### Crystals of three elements and their mean nearest-neighbour distance and formation energy

The calculations cover 15 crystals of three elements. They were run with MACE-MPA-0+D3(BJ) in MACE 0.3.16. The table collects the resulting mean nearest-neighbour distance and formation energy. The mean atomic mass is not a calculated result. It follows directly from the formula.

| crystal | structure | mean nearest-neighbour distance (Å) | mean atomic mass (u) | formation energy (eV/atom) |
|---|---|---|---|---|
| YNiBi | half-Heusler | 2.78 | 118.9 | -0.716 |
| GaIn3Sb4 | P-43m | 2.73 | 112.7 | -0.055 |
| TaIrTe4 | Pmn2_1 | 2.71 | 147.3 | -0.346 |
| ZrSn2S6 | P-3m1 | 2.57 | 57.9 | -0.916 |
| ZnHgSe2 | P3m1 | 2.54 | 106.0 | -0.411 |
| PtSeS | P3m1 | 2.45 | 102.0 | -0.404 |
| NbCu3S4 | P-43m | 2.33 | 51.5 | -0.592 |
| MnReS4 | P-1 | 2.29 | 61.6 | -0.617 |
| GaIn3N4 | P3m1 | 2.08 | 58.8 | -0.145 |
| GaIn3N4 | Pm | 2.06 | 58.8 | -0.165 |
| AlBiO3 | R-3c | 2.02 | 56.8 | -2.320 |
| ZrTiO4 | Pnc2 | 1.92 | 33.8 | -3.371 |
| MgGeO3 | P4mm | 1.86 | 29.0 | -2.093 |
| Si2N2O | Cmc2_1 | 1.67 | 20.0 | -1.806 |
| Hf2CO6 | C2 | 1.62 | 51.7 | -2.680 |

A higher formation energy usually means a higher mean atomic mass in this table. The link is a tendency, not an exact one. Compare GaIn3N4 (P3m1) with YNiBi. The formation energy of GaIn3N4 (P3m1) is higher, -0.145 eV/atom against -0.716 eV/atom. But the mean atomic mass of GaIn3N4 (P3m1) is lower, 58.8 u against 118.9 u.

Likewise, compare NbCu3S4 with ZrSn2S6. The formation energy of NbCu3S4 is -0.592 eV/atom, and that of ZrSn2S6 is -0.916 eV/atom. The higher formation energy belongs to NbCu3S4. The mean atomic mass of NbCu3S4 is nevertheless lower, with 51.5 u against 57.9 u. Split the table into two groups. The 5 crystals that contain oxygen average -2.454 eV/atom in formation energy. The rest average -0.437 eV/atom. The range of the formation energy runs from -3.371 eV/atom for ZrTiO4 to -0.055 eV/atom for GaIn3Sb4.